**Density and volume per atom across crystals of space group I4/mmm that contain molybdenum**

The density and volume per atom of 14 crystals of space group I4/mmm that contain molybdenum were calculated with r2SCAN in the unnamed code and are gathered in the table that follows. The mean atomic mass needs no calculation of this kind, since it is fixed by the formula of each crystal.

| crystal | density (g/cm³) | mean atomic mass (u) | volume per atom (Å³) |
|---|---|---|---|
| W4Mo3 | 15.381 | 146 | 15.78 |
| Ta2Mo | 14.820 | 153 | 17.10 |
| W2Mo3 | 13.834 | 131 | 15.74 |
| Pd8Mo | 11.759 | 105 | 14.86 |
| WMo8 | 11.200 | 106 | 15.67 |
| HfMo3N4 | 10.345 | 65 | 10.48 |
| Mo | 9.970 | 96 | 15.98 |
| Mo2Pb3O7 | 9.300 | 77 | 13.77 |
| MoGe2 | 8.877 | 80 | 15.04 |
| Al3Ru4Mo | 8.842 | 73 | 13.64 |
| Ti6TaCu4Mo | 7.505 | 68 | 15.09 |
| CrRe2MoO12 | 5.752 | 45 | 12.85 |
| Al4NiMo | 4.247 | 44 | 17.11 |
| Al4CuMo | 4.227 | 45 | 17.51 |

- At 15.381 g/cm³, the density of W4Mo3 is the highest listed, whereas that of Al4CuMo, at 4.227 g/cm³, is the lowest.
- On the whole, the density follows the mean atomic mass. Where the mean atomic mass is higher, the density is usually higher too.
- Not every pair follows it, however. For MoGe2 the mean atomic mass is 80 u and for HfMo3N4 it is 65 u, so MoGe2 has the higher mean atomic mass, but its density of 8.877 g/cm³ is lower than the 10.345 g/cm³ found for HfMo3N4.
- Since density is mean atomic mass over volume per atom, the larger volume per atom of MoGe2, 15.04 Å³ compared with 10.48 Å³ in HfMo3N4, outweighs its heavier atoms and makes it the less dense crystal.
- Taking only the 3 crystals that contain aluminium, the density averages 5.772 g/cm³, whereas the others average 10.795 g/cm³.